# Table of maximum shift of a host atom and defect formation energy for point defects in crystals that contain sulfur

We calculated the maximum shift of a host atom and defect formation energy of 8 point defects in crystals that contain sulfur with SevenNet-l3i5 in SevenNet. The results are collected in the table.

| crystal | crystal structure | defect | max. shift of a host atom (Å) | defect formation energy (eV) |
|---|---|---|---|---|
| ZnS | I-4m2 | S vacancy, −1.2% biaxial strain in the (001) plane, cell of 31 atoms | 0.33 | 3.794 |
| VS2 | – | S-on-V antisite, sheet, cell of 36 atoms | 0.19 | 6.416 |
| In2CS | R3m | In vacancy (4-fold site), cell of 27 atoms | 0.46 | 2.888 |
| TaBiSN2 | P-6m2 | S vacancy (6-fold site), cell of 29 atoms | 0.10 | 0.772 |
| Zn5Se2S3 | R3m | S-on-Se antisite (site 1 of 2), cell of 30 atoms | 0.11 | −0.239 |
| CdS | zinc blende | H interstitial, cell of 33 atoms | 0.46 | 0.725 |
| Cu2ZnSnS4 | I-4 | Zn vacancy, cell of 31 atoms | 0.14 | 2.079 |
| Na2S | antifluorite | S interstitial, cell of 49 atoms | 1.03 | 0.756 |

For these crystals, the maximum shift of a host atom and the defect formation energy appear unrelated. In this set, the S-on-Se antisite in Zn5Se2S3 has the lowest defect formation energy, −0.239 eV, and the S-on-V antisite in VS2 the highest, 6.416 eV. The defects carry no charge, and the pure elements serve as the reservoir for exchanged atoms in the energies.